## Results for crystals of four elements: densities of states near the Fermi level

Calculated with PBE+D2 in Quantum ESPRESSO, the densities of states near the Fermi level of 7 crystals of four elements are collected in the table below. The crystal structures had been relaxed with PBEsol before these calculations. Unlike the other columns, the mean atomic mass comes directly from the formula.

| crystal | structure | DOS within 0.2 eV of the Fermi level (states/eV per atom) | mean atomic mass (u) |
|---|---|---|---|
| GaBSbP | R3m | 0.319 | 58 |
| Cd2FeAgO4 | P2/m | 0.264 | 57 |
| FeCoNiPd | Pmmm | 0.720 | 70 |
| InBSbP | Pmm2 | 0.448 | 70 |
| LiNiAgTe2 | C2/m | 0.574 | 86 |
| Sr2MnFeO6 | P4/mmm | 0.247 | 38 |
| LiCuAgTe2 | C2/m | 0.362 | 87 |

In most cases, the crystals whose density of states near the Fermi level is higher also have a higher mean atomic mass. Compared with LiCuAgTe2, FeCoNiPd has the higher density of states near the Fermi level (0.720 states/eV per atom against 0.362 states/eV per atom), yet its mean atomic mass, at 70 u against 87 u, is lower. With 0.720 states/eV per atom, FeCoNiPd has the highest density of states near the Fermi level listed, while Sr2MnFeO6 has the lowest at 0.247 states/eV per atom.